### Distance to the site's neighbours and change in volume per atom of point defects in crystals that contain platinum

Here we have 14 point defects in crystals that contain platinum, and the table gives their distance to the site's neighbours and change in volume per atom as we calculate them with PET-OMat-S in UPET 0.3.1.

| crystal | crystal structure | defect | mean distance to neighbours (Å) | change in volume (%) |
|---|---|---|---|---|
| MnPtSn | half-Heusler | Co-doped, cell of 24 atoms | 2.6476 | -0.437 |
| LaPt2Si2 | Cmme | Ga-doped, cell of 30 atoms | 2.6324 | 0.979 |
| PtAs2 | Pa-3 | 12.5% S | 2.4975 | -0.773 |
| CoNi2PtSi4 | Pm | 6.25% Ga | 2.5366 | 0.706 |
| TiPtSi | Pnma | 25% As | 2.6485 | 1.786 |
| Ni7Pt | C2/m | 14.3% Pd | 2.5895 | 5.073 |
| Al4CuPt | Cmme | In-doped, cell of 36 atoms | 3.1209 | 1.260 |
| HgPt2Se3 | P-3m1 | 16.7% Sb | 2.9888 | 0.368 |
| AlPtMo6 | Pm-3 | Au-doped, cell of 32 atoms | 2.8246 | 0.365 |
| PtSn4 | Ccce | 25% Pd | 2.8429 | 0.117 |
| Ni3Pt4 | Cm | 16.7% Ag | 2.7441 | 3.275 |
| CoPtO2 | R-3m | 25% Cu | 1.9909 | 2.301 |
| Pt | fcc | 6.25% Ni | 2.7629 | -1.662 |
| PtSnS | P2_13 | Te-doped, cell of 24 atoms | 2.6702 | 2.737 |

The distance to the site's neighbours runs from 1.9909 Å for CoPtO2 with 25% Cu up to 3.1209 Å for In-doped Al4CuPt. If we plot change in volume per atom against distance to the site's neighbours for these crystals, we get no clear pattern. The distance to the site's neighbours doesn't separate Co-doped MnPtSn from Te-doped PtSnS (2.6476 Å against 2.6702 Å), but the change in volume per atom does: -0.437 % against 2.737 %.